## Crystals that contain bromine: minimum direct gaps

For 15 crystals that contain bromine, the minimum direct gaps were calculated with PBE in VASP 6.6.1, and the results are collected in the table. The geometries come from an earlier relaxation with PBEsol. The mean atomic mass in the table is not a result of the calculations but follows directly from the chemical formula.

```
crystal	structure	minimum direct gap (eV)	mean atomic mass (u)
Cs3I2Br	Cmmm	4.026	122.1
CuAgBr2	R-3m	0.192	82.8
NaAgBrCl	R3m	2.364	61.6
Cs2Pb2IBr2Cl3	Pmm2	1.626	107.3
Sr5Br8Cl2	P4/n	4.701	76.5
Rb2SnPbIBr5	Pmmm	0.694	102.3
CsPbBr3	Pnma	2.951	116.0
Pb5Br8Cl2	P4/n	2.573	116.4
Tl2BrCl	R-3m	2.052	131.0
Cs2NaBr3	P-3m1	4.129	88.1
CsBr	CsCl type	4.657	106.4
Ba5Br8Cl2	P4/n	4.449	93.1
Cs2Pb2I3Br3	Pmmm	1.183	130.1
LiCuBrCl	P3m1	1.389	46.5
AgBr	wurtzite	1.057	93.9
```

The largest minimum direct gap in the table belongs to Sr5Br8Cl2 (4.701 eV), the smallest to CuAgBr2 (0.192 eV). No consistent pattern links the mean atomic mass to the minimum direct gap in these data.

Taking the 3 crystals that contain silver as a group, their mean minimum direct gap is 1.204 eV. The remaining crystals average 2.869 eV. Although their mean atomic mass is almost identical, at 107.3 u for Cs2Pb2IBr2Cl3 and 106.4 u for CsBr, the two differ clearly in minimum direct gap, with 1.626 eV and 4.657 eV.